The table lists the volume per atom and density of 19 crystals that contain hafnium, calculated with PET-OMat-S+D3(BJ) in UPET 0.3.1. The mean atomic mass follows directly from each formula.

| crystal | volume per atom (Å³) | mean atomic mass (u) | density (g/cm³) |
|---|---|---|---|
| Zr3HfSi2N8 (Pm) | 14.3 | 44 | 5.161 |
| HfGe5N8 (R-3m) | 10.6 | 47 | 7.282 |
| HfSiGeN4 (Cm) | 10.7 | 48 | 7.405 |
| HfGeO4 (P-4m2) | 10.6 | 53 | 8.194 |
| Sr2ZrHfO6 (P4/mmm) | 14.1 | 54 | 6.361 |
| ZrHfO4 (I4_1/a) | 11.2 | 56 | 8.273 |
| Hf3SiO8 (Immm) | 11.3 | 58 | 8.459 |
| HfSnO4 (P2_1/m) | 11.7 | 60 | 8.542 |
| ZrHf3O8 (C2/m) | 12.6 | 63 | 8.274 |
| ZrHf3O8 (Pmm2) | 11.1 | 63 | 9.413 |
| ZrHf3O8 (P-4m2) | 11.1 | 63 | 9.411 |
| ZrHfS4 (P2_1/m) | 21.7 | 66 | 5.082 |
| ZrHfS4 (P1) | 21.7 | 66 | 5.084 |
| Zr2Hf2SeS7 (Cm) | 22.6 | 70 | 5.155 |
| SrHf2PbO6 (Amm2) | 13.9 | 75 | 8.930 |
| ZrHf4S10 (C2/m) | 21.6 | 75 | 5.778 |
| ZrHfSn3Se5S5 (P3m1) | 23.8 | 79 | 5.490 |
| ZrHf2Se6 (P-31m) | 24.3 | 102 | 6.997 |
| Hf3Se5S (Cm) | 23.9 | 107 | 7.437 |

For the 4 crystals that contain selenium, the mean volume per atom is 23.6 Å³. For the rest it is 13.9 Å³. As a rule, where the mean atomic mass is higher, the volume per atom is larger too. ZrHf3O8 (Pmm2) and Zr3HfSi2N8 run against this: ZrHf3O8 (Pmm2) has the higher mean atomic mass (63 u against 44 u), yet its volume per atom is smaller (11.1 Å³ against 14.3 Å³). Such calculations leave open whether all of these crystals can be made. Several exist only on paper.